Computed maximum atomic spin moment, volume per atom and degree of spin polarisation near the Fermi level for a set of crystals that contain iron

The table below lists the maximum atomic spin moment, volume per atom and degree of spin polarisation near the Fermi level of 12 crystals that contain iron, all calculated with vdW-DF-cx in VASP.

| crystal | max. spin moment of an atom (μB) | volume per atom (Å³) | degree of spin polarisation (%) |
|---|---|---|---|
| FePt (CsCl type) | 2.96 | 13.764 | 82.02 |
| Fe2Ni3Au3 (P-4m2) | 2.98 | 13.388 | 74.21 |
| AlFe (CsCl type) | 0.72 | 11.619 | 71.71 |
| FePd (R-3m) | 2.82 | 13.304 | 68.17 |
| FeCo (Cmmm) | 2.52 | 10.944 | 64.65 |
| FePd (P4/mmm) | 2.85 | 13.237 | 58.75 |
| FeCo3Ni3Pt (P-4m2) | 2.62 | 11.221 | 58.10 |
| FeCoNiPd (Pmmm) | 2.84 | 11.843 | 57.84 |
| Fe2Ni3Pt3 (P-4m2) | 3.02 | 12.690 | 57.24 |
| Fe2Co3Ni3 (P-4m2) | 2.67 | 10.619 | 53.36 |
| FeCoNiPt (Pmmm) | 2.84 | 12.000 | 38.07 |
| MnFeCoNi (Pmmm) | 1.62 | 10.421 | 37.74 |

On the whole, the volume per atom is larger in crystals whose maximum atomic spin moment is larger, although not in every case. A counterexample is provided by Fe2Co3Ni3 and AlFe. With a maximum atomic spin moment of 2.67 μB, Fe2Co3Ni3 lies above AlFe at 0.72 μB, but its volume per atom, at 10.619 Å³, is smaller than the 11.619 Å³ found for AlFe. Likewise, Fe2Ni3Pt3 and FePt do not follow the general pattern: the maximum atomic spin moment is larger for Fe2Ni3Pt3 (3.02 μB) than for FePt (2.96 μB), while the volume per atom is smaller for Fe2Ni3Pt3 (12.690 Å³) than for FePt (13.764 Å³).